Films with (100) faces that contain carbon: calculated mean nearest-neighbour distance, work function and surface energy

Calculations with PBEsol in GPAW provide the mean nearest-neighbour distance, work function and surface energy of the 9 films with (100) faces that contain carbon compiled below.

| crystal | crystal structure | film | mean nearest-neighbour distance (Å) | work function (eV) | surface energy (J/m²) |
|---|---|---|---|---|---|
| Hf4TiC5(100) | C2/m | 13.9 Å | 2.18 | 3.791 | 4.285 |
| CeNi2B2C(100) | I4/mmm | 3.6 Å | 1.81 | 4.133 | 2.249 |
| SiGe2C(100) | Pmn2_1 | 9.3 Å | 2.04 | 4.534 | 1.397 |
| YC2(100) | I4/mmm | 9.1 Å | 1.68 | 3.288 | 1.393 |
| GeC3(100) | Imm2 | 7.1 Å | 1.59 | 4.902 | 0.512 |
| Si5Ge4C(100) | Imm2 | 7.5 Å | 2.19 | 4.760 | 1.120 |
| Ti2SiC(100) | Imm2 | 4.4 Å | 2.10 | 4.290 | 2.305 |
| Ti2CO2(100) | I-4m2 | 4.9 Å | 1.92 | 4.364 | 1.295 |
| SiC(100) | Ama2 | 5.7 Å | 1.69 | 4.628 | 0.182 |

GeC3(100) has the largest work function in the table (4.902 eV), and YC2(100) the smallest work function (3.288 eV). For the majority of entries, a larger work function is accompanied by a lower surface energy. Ti2SiC(100) and YC2(100) run counter to this trend. The work function is 4.290 eV for Ti2SiC(100) and 3.288 eV for YC2(100), whereas the surface energy is 2.305 J/m² and 1.393 J/m², so that the surface energy of Ti2SiC(100) is higher despite its larger work function.